# Crystals of three elements, calculated minimum direct gap and effective hole mass

This table holds calculated minimum direct gap and effective hole mass for 8 crystals of three elements. The method was PBE, and the program was GPAW. Structures come from an earlier relaxation with rev-vdW-DF2. Mean atomic mass is a property of the formula, not an output of the calculations.

```
crystal,minimum direct gap (eV),hole mass (mₑ),mean atomic mass (u)
GeSnO2 (Cmc2_1),2.1,0.99,55.8
Ga2PCl (P-6m2),0.9,1.03,51.5
Ge2PBr (Pmn2_1),1.2,0.42,64.0
GeSnS2 (Pmc2_1),1.2,0.73,63.9
Ge2Sb2S5 (P-3m1),0.4,0.36,61.0
ZnPbS2 (P-6m2),0.6,1.40,84.2
SrGeS2 (Pmc2_1),1.0,0.46,56.1
Ge3SnI8 (P-6m2),2.0,1.24,112.6
```

In this set, the minimum direct gap does not follow the effective hole mass. Group 1: the 3 crystals that contain tin, mean minimum direct gap 1.8 eV. Group 2: all others, mean minimum direct gap 0.8 eV.